For 8 crystals that contain sulfur, the table gives the Poisson's ratio and elastic constant C13. The calculations used PBE+D3(BJ) as implemented in the unnamed code.

```
crystal           Poisson's ratio  C13 (GPa)
ZrWS4 (P-3m1)                0.30          9
MoSeS (P-3m1)                0.21         12
GaTlS2 (P-6m2)               0.27         12
Sn2SeS3 (P3m1)               0.24         14
PtSnSe2S2 (P3m1)             0.25         20
ReTeS (P-6m2)                0.31         21
ReMoSe2S2 (P3m1)             0.22         26
PtPbS4 (P-3m1)               0.31         31
```

The mean Poisson's ratio is 0.23 over the 4 crystals that contain selenium and 0.30 over the remaining ones. The Poisson's ratio and the elastic constant C13 show no clear relation in this table.